The table below lists the surface energy and band gap of 13 films with (11-20) faces, all calculated with PBEsol in VASP.

| crystal | crystal structure | film | surface energy (J/m²) | band gap (eV) |
|---|---|---|---|---|
| Zn3BeSeS3(11-20) | P3m1 | 3.7 Å | 0.330 | 3.39 |
| Mg2TeS(11-20) | P3m1 | 6.4 Å | 0.396 | 2.58 |
| KBiS2(11-20) | R-3m | 8.2 Å | 0.363 | 2.03 |
| Al2Ga2SbAs3(11-20) | R3m | 8.2 Å | 0.656 | 0.83 |
| ZnSiCS(11-20) | R3m | 8.2 Å | 0.980 | 0.75 |
| Si2GeSnC2(11-20) | P3m1 | 3.5 Å | 0.824 | 0.58 |
| SnPb4TeSe4(11-20) | R3m | 6.5 Å | 0.488 | 0.41 |
| LaLuCO(11-20) | R3m | 5.3 Å | 1.764 | 0.15 |
| ZrNbC2(11-20) | R-3m | 8.0 Å | 3.367 | 0.00 |
| MgSnAs2(11-20) | R3m | 6.4 Å | 0.589 | 0.00 |
| ZrV2CN2(11-20) | P3m1 | 4.5 Å | 2.601 | 0.00 |
| TaHgS2(11-20) | R-3m | 5.0 Å | 0.708 | 0.00 |
| SrGaCu2(11-20) | R-3m | 6.4 Å | 1.057 | 0.00 |

Where the band gap is larger, the surface energy is mostly lower, though not in every case. It does not hold for ZnSiCS(11-20) against MgSnAs2(11-20): band gap 0.75 eV against 0.00 eV, but surface energy 0.980 J/m² against 0.589 J/m², so the surface energy of ZnSiCS(11-20) is higher. Another pair that goes against the trend is LaLuCO(11-20) and TaHgS2(11-20). The band gap of LaLuCO(11-20) is larger (0.15 eV vs 0.00 eV), but its surface energy of 1.764 J/m² is higher than the 0.708 J/m² of TaHgS2(11-20). Of the crystals listed, 5 contain sulfur. Their mean band gap is 1.75 eV, whilst the others come to 0.25 eV.